# Density of states near the Fermi level, distance to the site's neighbours and change in volume per atom in point defects in crystals that contain ruthenium

Calculations with r2SCAN, performed in the unnamed plane-wave code, provide the density of states near the Fermi level, distance to the site's neighbours and change in volume per atom of 13 point defects in crystals that contain ruthenium, which are shown in the table.

```json
[
  {"crystal": "ZrRuP", "crystal structure": "Pnma", "defect": "25% Hf", "DOS within 0.4 eV of the Fermi level (states/eV per atom)": 0.508, "mean distance to neighbours (Å)": 2.85, "change in volume (%)": -0.55},
  {"crystal": "Nb3Ru", "crystal structure": "P4/mmm", "defect": "Sc-doped, cell of 32 atoms", "DOS within 0.4 eV of the Fermi level (states/eV per atom)": 0.617, "mean distance to neighbours (Å)": 2.83, "change in volume (%)": 0.36},
  {"crystal": "Al6Cu3IrRu4", "crystal structure": "Amm2", "defect": "16.7% Sn", "DOS within 0.4 eV of the Fermi level (states/eV per atom)": 0.487, "mean distance to neighbours (Å)": 2.76, "change in volume (%)": 6.30},
  {"crystal": "NbRu3", "crystal structure": "Cu3Au type", "defect": "16.7% Co", "DOS within 0.4 eV of the Fermi level (states/eV per atom)": 1.062, "mean distance to neighbours (Å)": 2.71, "change in volume (%)": -2.79},
  {"crystal": "Ru", "crystal structure": "hcp", "defect": "6.25% V", "DOS within 0.4 eV of the Fermi level (states/eV per atom)": 0.797, "mean distance to neighbours (Å)": 2.67, "change in volume (%)": -0.17},
  {"crystal": "AlRu", "crystal structure": "CsCl type", "defect": "25% Sb", "DOS within 0.4 eV of the Fermi level (states/eV per atom)": 0.439, "mean distance to neighbours (Å)": 2.63, "change in volume (%)": 5.60},
  {"crystal": "RuO2", "crystal structure": "P4_2/mnm", "defect": "Ag-doped, cell of 24 atoms", "DOS within 0.4 eV of the Fermi level (states/eV per atom)": 0.520, "mean distance to neighbours (Å)": 2.17, "change in volume (%)": 2.43},
  {"crystal": "BaRuO3", "crystal structure": "R-3m", "defect": "In-doped, cell of 30 atoms", "DOS within 0.4 eV of the Fermi level (states/eV per atom)": 0.572, "mean distance to neighbours (Å)": 2.16, "change in volume (%)": 2.93},
  {"crystal": "Ru2B3", "crystal structure": "P6_3/mmc", "defect": "2.38% Ga", "DOS within 0.4 eV of the Fermi level (states/eV per atom)": 0.192, "mean distance to neighbours (Å)": 2.07, "change in volume (%)": 1.48},
  {"crystal": "Sr2RuO4", "crystal structure": "I4/mmm", "defect": "Sb-doped, cell of 35 atoms", "DOS within 0.4 eV of the Fermi level (states/eV per atom)": 0.363, "mean distance to neighbours (Å)": 1.96, "change in volume (%)": 1.72},
  {"crystal": "TiRuO4", "crystal structure": "Cmmm", "defect": "12.5% N", "DOS within 0.4 eV of the Fermi level (states/eV per atom)": 0.264, "mean distance to neighbours (Å)": 1.93, "change in volume (%)": 2.79},
  {"crystal": "RuWO5", "crystal structure": "Amm2", "defect": "20% N, +0.75% biaxial strain in the (100) plane", "DOS within 0.4 eV of the Fermi level (states/eV per atom)": 0.387, "mean distance to neighbours (Å)": 1.88, "change in volume (%)": 0.17},
  {"crystal": "LuRuB4", "crystal structure": "Pbam", "defect": "6.25% C", "DOS within 0.4 eV of the Fermi level (states/eV per atom)": 0.214, "mean distance to neighbours (Å)": 1.74, "change in volume (%)": -0.76}
]
```

- The values of density of states near the Fermi level span the interval between Ru2B3 with 2.38% Ga, at 0.192 states/eV per atom, and NbRu3 with 16.7% Co, at 1.062 states/eV per atom.
- Crystals with a larger distance to the site's neighbours tend to have a higher density of states near the Fermi level as well, although the relation is not strict.
- A case that does not fit is that of ZrRuP with 25% Hf and Ru with 6.25% V. The distance to the site's neighbours is 2.85 Å for ZrRuP with 25% Hf and 2.67 Å for Ru with 6.25% V, and the density of states near the Fermi level is 0.508 states/eV per atom and 0.797 states/eV per atom, so the crystal with the larger distance to the site's neighbours here has the lower density of states near the Fermi level.
- A similar distance to the site's neighbours does not guarantee a similar density of states near the Fermi level. For Ru with 6.25% V the two values are 2.67 Å and 0.797 states/eV per atom, and for AlRu with 25% Sb they are 2.63 Å and 0.439 states/eV per atom.